This table holds calculated values of the lattice parameter c and volume per atom for 15 crystals of the CdI2 type, obtained with rVV10 in the unnamed code.

| crystal | c (Å) | volume per atom (Å³) |
|---|---|---|
| NiO2 | 4.28 | 10.0 |
| TaO2 | 4.67 | 12.8 |
| NiS2 | 4.79 | 16.2 |
| VS2 | 5.82 | 17.7 |
| TiS2 | 5.72 | 19.5 |
| TaS2 | 5.95 | 19.9 |
| CoCl2 | 5.64 | 20.7 |
| VSe2 | 6.18 | 20.8 |
| PdSe2 | 4.97 | 21.1 |
| GeSe2 | 5.91 | 23.5 |
| RhTe2 | 5.55 | 25.5 |
| IrTe2 | 5.57 | 25.9 |
| ZrSe2 | 6.17 | 26.0 |
| ZrTe2 | 6.74 | 31.4 |
| PbBr2 | 6.19 | 35.4 |

The volume per atom is largest for PbBr2, at 35.4 Å³, and smallest for NiO2, at 10.0 Å³. The volume per atom and the lattice parameter c largely go together: a larger volume per atom usually comes with a larger lattice parameter c. Compared with VS2, PdSe2 has a larger volume per atom, 21.1 Å³ against 17.7 Å³, but a lattice parameter c that is smaller, 4.97 Å against 5.82 Å. Another exception appears with RhTe2 and TaS2. The volume per atom of RhTe2 is larger, 25.5 Å³ compared with 19.9 Å³ for TaS2, but its lattice parameter c (5.55 Å) is smaller than that of TaS2 (5.95 Å). For the crystals that contain tellurium, 3 in number, the mean volume per atom is 27.6 Å³, while the remaining crystals average 20.3 Å³.